**Comparing elastic constant C11, birefringence, Young's modulus and formation energy among crystals that contain magnesium**

Below, 9 crystals that contain magnesium are compared by their elastic constant C11, birefringence, Young's modulus and formation energy, each calculated with r2SCAN as implemented in the unnamed plane-wave code.

```
crystal             C11 (GPa)  birefringence, extraordinary less ordinary index  Young's modulus (GPa)  formation energy (eV/atom)
Lu2MgHfO6 (R3)         293.13                                            -0.051                  197.8                     -3.6201
MgTe (zinc blende)      48.38                                             0.000                   36.5                     -1.0602
MgZnO2 (P3m1)          207.70                                            -0.026                  124.8                     -2.2473
Mg3ZnSe4 (P-43m)        68.48                                             0.000                   52.7                     -1.2996
Mg2SiGeO6 (R3)         421.65                                            -0.066                  299.2                     -2.6445
MgSc2HfO6 (R3)         315.24                                            -0.062                  220.1                     -3.6224
Mg2GaAgSe4 (I-42m)      69.33                                            -0.060                   47.8                     -1.0010
MgHfAl2O6 (R3)         392.37                                            -0.044                  277.4                     -3.3217
MgGeO3 (R-3)           382.71                                            -0.081                  271.8                     -2.3422
```

Broadly, crystals with a higher elastic constant C11 tend to have a lower birefringence. MgHfAl2O6 does not fit this tendency: its elastic constant C11 is higher than that of MgSc2HfO6 (392.37 GPa against 315.24 GPa), yet its birefringence is higher (-0.044 against -0.062). With an elastic constant C11 of 68.48 GPa for Mg3ZnSe4 and 69.33 GPa for Mg2GaAgSe4, the two are almost alike in this respect, but their birefringence is quite different: 0.000 against -0.060.